For 11 crystals of space group Cm I calculated the formation energy and density with PBE+D3(BJ), running the calculations in VASP. The table lists the results. The column with the mean atomic mass comes from the formulas, not from the calculations.

| crystal | mean atomic mass (u) | formation energy (eV/atom) | density (g/cm³) |
|---|---|---|---|
| Cd3HgBr3Cl5 | 79.6 | -1.0083 | 4.92 |
| HfPt2TeSe2S3 | 105.6 | -0.6683 | 8.15 |
| Bi2Sb2Te4SeS | 128.3 | -0.2280 | 7.07 |
| Ti2Br3Cl3 | 55.2 | -1.5628 | 3.69 |
| Hf3TeS5 | 91.5 | -1.5351 | 6.57 |
| TaNbTe2Se2 | 114.5 | -0.6060 | 8.15 |
| BiSb3Te4SeS | 119.6 | -0.2277 | 6.69 |
| ZrMo2S6 | 52.8 | -1.0780 | 4.81 |
| WMo2Se2S4 | 73.5 | -0.8725 | 6.75 |
| NbWSe2S2 | 83.1 | -0.8740 | 7.16 |
| Sc4Te3Se3 | 80.0 | -1.3138 | 5.65 |

Ti2Br3Cl3 and Hf3TeS5 show how far apart the density can be at nearly equal formation energy: -1.5628 eV/atom and -1.5351 eV/atom for the formation energy, 3.69 g/cm³ and 6.57 g/cm³ for the density. Most crystals with a higher formation energy also come out with a higher density. BiSb3Te4SeS has a higher formation energy than HfPt2TeSe2S3 (-0.2277 eV/atom against -0.6683 eV/atom), yet its density is lower (6.69 g/cm³ against 8.15 g/cm³). The tendency likewise fails for Cd3HgBr3Cl5 against Hf3TeS5. The formation energy is higher for Cd3HgBr3Cl5 (-1.0083 eV/atom) than for Hf3TeS5 (-1.5351 eV/atom), while the density is lower for Cd3HgBr3Cl5 (4.92 g/cm³) than for Hf3TeS5 (6.57 g/cm³). Averaged over the 7 crystals that contain selenium, the density is 7.09 g/cm³. For the rest it is 5.00 g/cm³.